Listed here are 8 crystals of two elements with their volume per atom, formation energy and density. The values come from calculations with PBE+D3(BJ), run in the unnamed plane-wave code. The mean atomic mass is not a calculated result. It follows from the chemical formula.

| crystal | volume per atom (Å³) | formation energy (eV/atom) | mean atomic mass (u) | density (g/cm³) |
|---|---|---|---|---|
| CdTe5 (Pmna) | 30.843 | 0.0770 | 125 | 6.73 |
| Te7Se5 (P1) | 28.847 | 0.0042 | 107 | 6.18 |
| MoTe2 (P2_1/m) | 24.283 | -0.2445 | 117 | 8.00 |
| InTe (P6_3/mmc) | 35.428 | -0.2668 | 121 | 5.68 |
| CuBr2 (C2/m) | 24.541 | -0.4508 | 74 | 5.04 |
| ZrTe2 (Pa-3) | 29.406 | -0.5917 | 115 | 6.52 |
| FeS (P4/nmm) | 15.462 | -0.6012 | 44 | 4.72 |
| HfSe2 (P6_3/mmc) | 24.264 | -1.1522 | 112 | 7.67 |

In most cases, a crystal whose volume per atom is larger also has a higher mean atomic mass. Te7Se5 runs against this tendency: its volume per atom of 28.847 Å³ is larger than that of MoTe2 (24.283 Å³), yet its mean atomic mass, 107 u, is lower than the 117 u of MoTe2. CuBr2 and HfSe2 have nearly the same volume per atom, 24.541 Å³ and 24.264 Å³, but clearly different mean atomic masses, 74 u and 112 u. The 5 crystals that contain tellurium have a mean volume per atom of 29.761 Å³. The others average 21.422 Å³. In this set the volume per atom is largest for InTe (35.428 Å³) and smallest for FeS (15.462 Å³).